The density and mean nearest-neighbour distance of crystals that contain thallium

We look at the density and mean nearest-neighbour distance of 13 crystals that contain thallium. The numbers are calculated, not measured. The method is PET-MAD-S 1.6, and the program is UPET 0.3.1. The mean atomic mass is not a calculated result. It follows directly from the formula.

| crystal | structure | density (g/cm³) | mean nearest-neighbour distance (Å) | mean atomic mass (u) |
|---|---|---|---|---|
| Mg10GaTl | C2 | 3.24 | 3.09 | 43.10 |
| ZnGaTlO4 | R3m | 7.83 | 2.00 | 57.64 |
| AlTlCl4 | I4/mcm | 3.99 | 2.51 | 62.19 |
| TlW6O18 | P6mm | 7.33 | 1.89 | 63.82 |
| NaTlF2 | R-3m | 6.73 | 2.46 | 66.34 |
| CsRbYTlCl6 | F-43m | 3.31 | 2.94 | 72.44 |
| NaIn2TlC2 | P-6m2 | 6.56 | 2.52 | 80.17 |
| Y2TlAs3 | P-6m2 | 6.58 | 2.92 | 101.16 |
| LiTl | Fd-3m | 8.00 | 3.05 | 105.66 |
| TlAuAs2 | P4/mmm | 9.87 | 2.78 | 137.80 |
| TlBiSe2 | R-3m | 7.87 | 3.05 | 142.83 |
| KTl2Bi | Heusler | 8.15 | 3.52 | 164.21 |
| GaTlBi2 | P4/mmm | 9.76 | 3.36 | 173.02 |

Of all crystals in the table, TlAuAs2 has the highest density, at 9.87 g/cm³. The lowest density belongs to Mg10GaTl, at 3.24 g/cm³. Crystals with a higher density mostly have a higher mean atomic mass as well. This is a tendency, not a strict rule. ZnGaTlO4 and CsRbYTlCl6 do not fit the tendency. ZnGaTlO4 has a higher density (7.83 g/cm³, against 3.31 g/cm³ for CsRbYTlCl6). Its mean atomic mass is lower all the same (57.64 u, against 72.44 u). Density is mean atomic mass divided by volume per atom. CsRbYTlCl6 has the heavier atoms. But its volume per atom is 36.37 Å³, compared with 12.22 Å³ for ZnGaTlO4. That larger volume makes CsRbYTlCl6 the less dense crystal. We see the same break with TlW6O18 and NaIn2TlC2. For TlW6O18, the density is 7.33 g/cm³. For NaIn2TlC2, it is 6.56 g/cm³. So TlW6O18 has the higher density of the two. Still, its mean atomic mass is lower: 63.82 u for TlW6O18 and 80.17 u for NaIn2TlC2. The atoms of NaIn2TlC2 are heavier than those of TlW6O18. Yet NaIn2TlC2 is the less dense of the two. The reason is volume. Each atom of NaIn2TlC2 takes up 20.30 Å³, against 14.45 Å³ for TlW6O18. Density is mean atomic mass over volume per atom, so the extra room decides. Consider the 3 crystals that contain bismuth. Their density averages 8.59 g/cm³. For all other crystals, the average is 6.34 g/cm³. Keep one limit in mind. Such calculations cannot show that every crystal here can be made. Some have only been described on paper.